What follows is a table of 16 crystals of space group R-3m together with their shear modulus and elastic constant C13, each value calculated with PET-MAD-S 1.6 in UPET.

```
crystal     shear modulus (GPa)  C13 (GPa)
Hf2Mo3C5                    147     174.63
Zr5SiN8                      85     124.11
YTaC2                       142     107.34
Zr2HfMoF12                   30      80.22
SrCdF4                       31      71.73
SrPbF4                       30      54.75
CdSn3S4                      23      48.64
NaInF4                       29      40.70
Mg4AlIn3                     22      36.90
Ag4AsCl                       7      31.46
LiYF4                        28      30.61
Cd2AsI                       15      26.91
Hf3PtS8                      27      21.48
YHf2                         43      21.42
KSn2As2                      18      17.52
Sr4CdHgGe2                   25      16.86
```

Looking at the elastic constant C13 column, Hf2Mo3C5 stands at the top with 174.63 GPa, whereas Sr4CdHgGe2, at 16.86 GPa, has the lowest elastic constant C13 of the table. The two properties tend to move together: where the elastic constant C13 is higher, the shear modulus is usually higher too. Not every pair fits the tendency. The elastic constant C13 of CdSn3S4 (48.64 GPa) is higher than that of YHf2 (21.42 GPa), but the shear modulus of CdSn3S4, 23 GPa, is lower than the 43 GPa found for YHf2.